We computed the maximum lasting d-shell moment, quasiparticle mass enhancement and Sommerfeld coefficient of 18 crystals that contain iron with PBEsol+DMFT in w2dynamics 1.1.5 on the bands of Quantum ESPRESSO 7.5. The values are listed below. The geometries entering these calculations come from a prior relaxation with r2SCAN. The DMFT results are for the paramagnetic state at 600 K.

| crystal | max. lasting moment of a d shell (μB) | mass enhancement | Sommerfeld coefficient γ (mJ/(K²·mol of atoms)) |
|---|---|---|---|
| Fe2SiGe (P2_1) | 0.5 | 1.69 | 4.06 |
| Fe3Ge (P6_3/mmc) | 1.6 | 4.03 | 28.40 |
| Al5Fe3 (P4/mmm) | 0.3 | 1.39 | 2.00 |
| FeRu5Sn6 (C2/m) | 2.6 | 1.87 | 2.35 |
| FeSi2 (fluorite) | 0.3 | 1.33 | 3.28 |
| Al4FeOs (Pmc2_1) | 0.5 | 1.45 | 2.24 |
| Fe2Se3 (R-3c) | 0.6 | 1.66 | 1.91 |
| CaFePF (P4/nmm) | 0.3 | 1.42 | 1.69 |
| CaFeAsF (P4/nmm) | 0.6 | 1.79 | 2.31 |
| Fe3As (Cu3Au type) | 1.9 | 5.34 | 44.27 |
| FeSe4 (C2/m) | 0.3 | 1.30 | 0.44 |
| AlFe5Si4 (P4/mmm) | 0.1 | 1.26 | 0.81 |
| Fe7Co (Fm-3m) | 1.6 | 3.75 | 20.15 |
| Fe4C3O (R-3m) | 1.3 | 2.57 | 9.11 |
| Fe3As (Pm-3n) | 1.8 | 4.41 | 28.72 |
| FeCo8Ni3 (P-31m) | 1.7 | 2.29 | 15.43 |
| ZrFe6Ge4 (R-3m) | 1.6 | 3.84 | 25.06 |
| FeSb (P6/mmm) | 1.6 | 3.46 | 20.56 |

Looking down the table, one sees that the quasiparticle mass enhancement mostly follows the Sommerfeld coefficient: crystals with a larger Sommerfeld coefficient usually have a larger quasiparticle mass enhancement. A comparison of FeSi2 with Fe2Se3 runs against this tendency: FeSi2 has a larger Sommerfeld coefficient (3.28 mJ/(K²·mol of atoms) against 1.91 mJ/(K²·mol of atoms)), and yet its quasiparticle mass enhancement, 1.33, is smaller than the 1.66 of Fe2Se3. The 3 crystals that contain arsenic have a mean Sommerfeld coefficient of 25.10 mJ/(K²·mol of atoms), compared with 9.17 mJ/(K²·mol of atoms) for the remaining crystals. At the two ends of the range in Sommerfeld coefficient are Fe3As (Cu3Au type), with 44.27 mJ/(K²·mol of atoms), and FeSe4, with 0.44 mJ/(K²·mol of atoms).